Point defects in crystals that contain selenium: defect formation energy, outward shift of the neighbours and gap between filled and empty levels

For 18 point defects in crystals that contain selenium I have put together the defect formation energy, outward shift of the neighbours and gap between filled and empty levels below. None of these numbers are measured. They come from r2SCAN calculations run in VASP 6.6.1.

| crystal | crystal structure | defect | defect formation energy (eV) | mean outward shift of neighbours (Å) | gap between filled and empty levels (eV) |
|---|---|---|---|---|---|
| Hg6Te3Se2S | P3m1 | Hg vacancy (site 6 of 6), cell of 35 atoms | 1.7 | -0.161 | 0.0 |
| Ge6TeSe5 | Cm | Se vacancy (site 3 of 3), cell of 35 atoms | 2.4 | -0.178 | 0.1 |
| Sr4Se3S | Pm-3m | S-on-Se antisite, cell of 32 atoms | -0.2 | -0.045 | 2.7 |
| In2Se3 | P6_1 | Se-on-In antisite (4-fold site), cell of 30 atoms | 4.5 | 0.029 | 0.6 |
| Sb4Te3Se3 | C2/m | Te vacancy (3-fold site), cell of 29 atoms | 1.2 | -0.180 | 0.6 |
| SnPbSeS | Pmm2 | Pb-on-Sn antisite, cell of 32 atoms | -0.5 | 0.026 | 0.0 |
| Cd2Hg2Te3Se | R3m | Te-on-Hg antisite (next to 3 Se and 1 Te), cell of 32 atoms | 1.6 | 0.082 | 0.1 |
| ThSeO | P4/nmm | Se vacancy, cell of 23 atoms | 4.3 | -0.026 | 0.0 |
| BiSbTe2Se | – | Te-on-Se antisite (next to 3 Sb), sheet, cell of 20 atoms | 0.1 | 0.032 | 0.9 |
| Zn2SeS | R3m | Se-on-S antisite, cell of 28 atoms | 0.2 | 0.086 | 2.1 |
| K2Se3 | Cmc2_1 | Se vacancy (5-fold site), cell of 29 atoms | -0.7 | -0.546 | 0.8 |
| ZrSeO | P4/nmm | Zr vacancy, cell of 23 atoms | 9.1 | 0.224 | 0.0 |
| TaCu3Se4 | P-43m | Ta vacancy, cell of 31 atoms | 5.4 | -0.143 | 0.0 |
| SnSeS | Imma | Se-on-S antisite, cell of 24 atoms | 0.1 | 0.020 | 0.7 |
| MgSn2Se2S | P-3m1 | Sn-on-S antisite, cell of 24 atoms | 2.3 | 0.024 | 0.0 |
| Cd3Hg3Se5S | P3m1 | S-on-Se antisite (site 1 of 5), cell of 36 atoms | 0.0 | -0.088 | 0.1 |
| ScZrAgSe4 | Imma | Zr vacancy, cell of 27 atoms | 7.6 | 0.021 | 0.0 |
| NaCuSe | P4/nmm | Se vacancy, cell of 23 atoms | 2.8 | -0.386 | 1.1 |

The outward shift of the neighbours is largest for the Zr vacancy in ZrSeO (0.224 Å) and smallest for the Se vacancy in K2Se3 (-0.546 Å). Knowing the defect formation energy of a crystal here tells you little about its outward shift of the neighbours.

The defect energies are for neutral defects, with atoms exchanged against the pure elements.